Calculated lattice parameter c and minimum optical phonon frequency of crystals of the WC type

Calculations with PET-MAD-S 1.6 in UPET provided the lattice parameter c and minimum optical phonon frequency of 11 crystals of the WC type, which are listed in the table below.

```
crystal   c (Å)  min. optical phonon at Γ (cm⁻¹)
VN       2.6396                           576.09
WC       2.8543                           572.98
MoC      2.8021                           510.33
TaC      2.8541                           429.76
NbAs     3.5114                           262.74
MgRu     4.3931                           149.04
MgZn     4.4602                           140.82
TiCu     4.3894                           131.63
RuMo     4.2936                           117.02
YZr      5.3662                            94.71
GaAg     4.5435                            59.78
```

The highest minimum optical phonon frequency in the table belongs to VN (576.09 cm⁻¹), the lowest to GaAg (59.78 cm⁻¹). The lattice parameter c and the minimum optical phonon frequency tend to move in opposite directions: where the lattice parameter c is larger, the minimum optical phonon frequency is mostly lower. MgRu and RuMo run against this tendency. MgRu has the larger lattice parameter c of the two (4.3931 Å and 4.2936 Å), while its minimum optical phonon frequency is higher (149.04 cm⁻¹ and 117.02 cm⁻¹). Splitting the table by whether the crystals contain carbon gives a mean minimum optical phonon frequency of 504.36 cm⁻¹ for those 3 and 191.48 cm⁻¹ for the rest.